We calculated the densities of states near the Fermi level of 6 crystals of two elements with vdW-DF-cx, using VASP 6.6.1, and collected the results in this table. These calculations start from structures that were relaxed with r2SCAN beforehand. The mean atomic mass column comes straight from the chemical formula, not from the calculations.

| crystal | structure | mean atomic mass (u) | DOS within 0.2 eV of the Fermi level (states/eV per atom) |
|---|---|---|---|
| V3B2 | P4/mbm | 34.9 | 0.371 |
| V4C3 | Cmmm | 34.3 | 0.603 |
| InAg3 | Cu3Au type | 109.6 | 0.299 |
| HfB2 | P6/mmm | 66.7 | 0.104 |
| W4C3 | Cmmm | 110.2 | 0.362 |
| Ti4C3 | Cmmm | 32.5 | 0.446 |

There is a general tendency here: the mean atomic mass is mostly lower where the density of states near the Fermi level is higher. Compare W4C3 with HfB2. Although the density of states near the Fermi level of W4C3 is higher (0.362 states/eV per atom against 0.104 states/eV per atom), its mean atomic mass is higher, at 110.2 u against 66.7 u. The 3 crystals that contain carbon have a mean density of states near the Fermi level of 0.470 states/eV per atom, the others one of 0.258 states/eV per atom.